Listed below are 11 films that contain copper with their density of states near the Fermi level and work function, as obtained from PBE calculations in GPAW 26.7.0. Lattice parameters and atomic positions come from an earlier relaxation with PBEsol.

\begin{tabular}{lrrrr}
\hline
crystal & crystal structure & film & DOS within 0.2 eV of the Fermi level (states/eV per atom) & work function (eV) \\
\hline
Cu3Sn(100) & Pmmn & 8.5 Å & 0.26 & 4.39 \\
Al5Cu2(110) & – & 10 Å, Cu at the surface & 0.33 & 4.25 \\
AlCu4Ag2Sn(100) & – & 9 Å, Al at the surface & 0.37 & 4.60 \\
CuAg2Sn(010) & P2\_1/m & 4.5 Å & 0.43 & 4.40 \\
AlGaCu(110) & – & 8 Å, Al at the surface & 0.48 & 4.63 \\
Al2CoCu3(11-20) & R-3m & 5.8 Å & 0.67 & 4.15 \\
Al2CoCu(100) & Pmn2\_1 & 6.2 Å & 0.69 & 4.67 \\
Ni2CuSn(010) & Ama2 & 9.2 Å & 0.72 & 4.49 \\
Cu3Rh(110) & – & 10 Å, Rh at the surface & 0.87 & 4.81 \\
ScHfCu2(110) & P4/mmm & 6.8 Å & 1.17 & 3.72 \\
HfCu(110) & CsCl type & 6.8 Å & 1.36 & 4.02 \\
\hline
\end{tabular}

A relation between work function and density of states near the Fermi level cannot be made out from these values. The highest density of states near the Fermi level in the table belongs to HfCu(110) (1.36 states/eV per atom), the lowest density of states near the Fermi level to Cu3Sn(100) (0.26 states/eV per atom). Mean density of states near the Fermi level: 0.45 states/eV per atom for the 4 crystals that contain tin, 0.80 states/eV per atom for the rest.